## A table of maximum atomic spin moments for crystals of three elements

For 8 crystals of three elements, the following table gives the maximum atomic spin moments as calculated with PBE in VASP. The mean atomic mass is included for reference and follows from the formula alone.

\begin{tabular}{lrr}
\hline
crystal & max. spin moment of an atom (μB) & mean atomic mass (u) \\
\hline
Sr2Ni2Si3 (Cmcm) & 0.0 & 54 \\
Li2Co3B2 (Pbam) & 0.0 & 30 \\
TiNbN2 (P-6m2) & 0.5 & 42 \\
K4Ni7Ge2 (R-3m) & 0.6 & 55 \\
CoCu6Ag (P4/mmm) & 1.3 & 69 \\
Sr3Ru2O7 (I4/mmm) & 1.4 & 48 \\
Fe4Cu17Pd7 (P4/mmm) & 2.9 & 73 \\
MnPd2Bi (Pmma) & 3.9 & 119 \\
\hline
\end{tabular}

The mean atomic mass and the maximum atomic spin moment mostly go up together in this table: a higher mean atomic mass usually comes with a larger maximum atomic spin moment. Not all crystals follow this pattern. The mean atomic mass is higher for K4Ni7Ge2 (55 u) than for Sr3Ru2O7 (48 u), whereas the maximum atomic spin moment of K4Ni7Ge2 (0.6 μB) is smaller than that of Sr3Ru2O7 (1.4 μB).